**Computed mean nearest-neighbour distance, density and formation energy for crystals of space group I-4m2**

For 9 crystals of space group I-4m2, the table gives the mean nearest-neighbour distance, density and formation energy, all calculated in Quantum ESPRESSO at the PBE level.

| crystal | mean nearest-neighbour distance (Å) | density (g/cm³) | formation energy (eV/atom) |
|---|---|---|---|
| GeSn2 | 2.7331 | 5.3 | 0.04 |
| GeBiSbSe4 | 2.8397 | 6.2 | -0.19 |
| BeHg2Te2Se | 2.6117 | 6.9 | -0.19 |
| NaLiPtH4 | 1.8659 | 4.7 | -0.38 |
| Ga5As2P3 | 2.4122 | 4.5 | -0.39 |
| Sr2GaCdBi4 | 3.2713 | 7.9 | -0.44 |
| BaCoNiAs2 | 2.5712 | 6.6 | -0.59 |
| NbSi2BiO8 | 1.7488 | 5.7 | -2.29 |
| ZrTiSi2O8 | 1.7119 | 4.2 | -2.94 |

There is a general tendency here: the mean nearest-neighbour distance is mostly larger where the density is higher. BeHg2Te2Se and GeBiSbSe4 go against the trend. With 6.9 g/cm³ against 6.2 g/cm³, BeHg2Te2Se has the higher density, yet its mean nearest-neighbour distance of 2.6117 Å is smaller than the 2.8397 Å of GeBiSbSe4. BaCoNiAs2 breaks the pattern too when set against GeSn2. Its density is higher (6.6 g/cm³ compared with 5.3 g/cm³), but the mean nearest-neighbour distance of BaCoNiAs2 (2.5712 Å) is smaller than that of GeSn2 (2.7331 Å). The highest density in the table belongs to Sr2GaCdBi4, at 7.9 g/cm³, and the lowest density belongs to ZrTiSi2O8, at 4.2 g/cm³. On average, the density is 6.6 g/cm³ for the 3 crystals that contain bismuth and 5.4 g/cm³ for the rest.